Data: mean nearest-neighbour distance, band gap and density of 8 crystals that contain magnesium, each value calculated in Quantum ESPRESSO with AM05.

| crystal | structure | mean nearest-neighbour distance (Å) | band gap (eV) | density (g/cm³) |
|---|---|---|---|---|
| Sr2MgMoO6 | I4/m | 2.0641 | 2.3 | 5.292 |
| MgMoPb2O6 | I4/m | 2.0730 | 1.5 | 8.351 |
| La2MgSiO6 | P4/mmm | 1.9845 | 3.1 | 6.431 |
| KMgF3 | cubic perovskite | 2.1785 | 7.0 | 3.069 |
| MgCdSe2 | P-4m2 | 2.5979 | 1.5 | 4.452 |
| MgZnO2 | P4/mmm | 2.1221 | 1.5 | 5.263 |
| Mg4TeSe3 | Pm-3m | 2.7940 | 1.3 | 4.394 |
| La2MgO4 | I4/mmm | 2.1247 | 2.4 | 6.468 |

The largest mean nearest-neighbour distance belongs to Mg4TeSe3 (2.7940 Å), the smallest mean nearest-neighbour distance to La2MgSiO6 (1.9845 Å). A higher density generally goes with a smaller mean nearest-neighbour distance. Compare MgMoPb2O6 with La2MgSiO6: the density is 8.351 g/cm³ and 6.431 g/cm³, so MgMoPb2O6 has the higher density. The mean nearest-neighbour distance of MgMoPb2O6 (2.0730 Å) is nevertheless larger than that of La2MgSiO6 (1.9845 Å). La2MgO4 and Sr2MgMoO6 deviate too: the higher density belongs to La2MgO4 (6.468 g/cm³, against 5.292 g/cm³ for Sr2MgMoO6), but so does the larger mean nearest-neighbour distance (2.1247 Å, against 2.0641 Å).